## Density and mean nearest-neighbour distance of crystals of space group P3m1

Here you will find calculated values of the density and mean nearest-neighbour distance for 8 crystals of space group P3m1. The calculations were done with rev-vdW-DF2 in Quantum ESPRESSO. Unlike the other columns, the mean atomic mass was not calculated but taken from the formula of each crystal.

| crystal | density (g/cm³) | mean nearest-neighbour distance (Å) | mean atomic mass (u) |
|---|---|---|---|
| W4Te7S | 9.364 | 2.6855 | 138.4 |
| TiPt4Te6Se4 | 8.895 | 2.6584 | 127.3 |
| Mo4Te5SeS2 | 7.066 | 2.6059 | 97.1 |
| HfSeS | 6.817 | 2.5861 | 96.5 |
| NbSn2Se3S3 | 5.264 | 2.6122 | 73.7 |
| TiWSeS3 | 5.922 | 2.4430 | 67.8 |
| GeSnC2 | 6.515 | 2.0295 | 53.8 |
| AlGa2SbN2 | 5.388 | 2.0837 | 52.7 |

As a general tendency, the mean atomic mass is higher where the mean nearest-neighbour distance is larger. NbSn2Se3S3 and Mo4Te5SeS2 go against this tendency. The mean nearest-neighbour distance of NbSn2Se3S3 (2.6122 Å) is larger than that of Mo4Te5SeS2 (2.6059 Å), yet its mean atomic mass (73.7 u) is lower than the mean atomic mass of Mo4Te5SeS2 (97.1 u). Of all crystals in the table, W4Te7S has the largest mean nearest-neighbour distance (2.6855 Å) and GeSnC2 the smallest (2.0295 Å).